**The calculated maximum atomic spin moments of a set of crystals that contain aluminium**

Using RPBE in SIESTA 5.4.2, we calculated the maximum atomic spin moments of 7 crystals that contain aluminium, and the results are collected in the table below. The crystal structures had already been relaxed with PBEsol before these calculations were made. Unlike the other columns, the mean atomic mass was not calculated but simply read off the chemical formula.

```
crystal      structure  max. spin moment of an atom (μB)  mean atomic mass (u)
MnAl4NiRu2        Cmmm                               2.1                 52.96
La2AlFeO6          R-3                               3.8                 45.66
AlCo2Rh           R-3m                               1.2                 61.94
MnAl4NiIr2        Cmmm                               1.2                 75.75
Al2InFe3Co6       Immm                               2.8                 57.49
AlInCu3O6          R3m                               0.6                 38.95
La2AlRuO6          R-3                               0.6                 50.19
```

There is no obvious pattern linking the maximum atomic spin moment to the mean atomic mass in this set.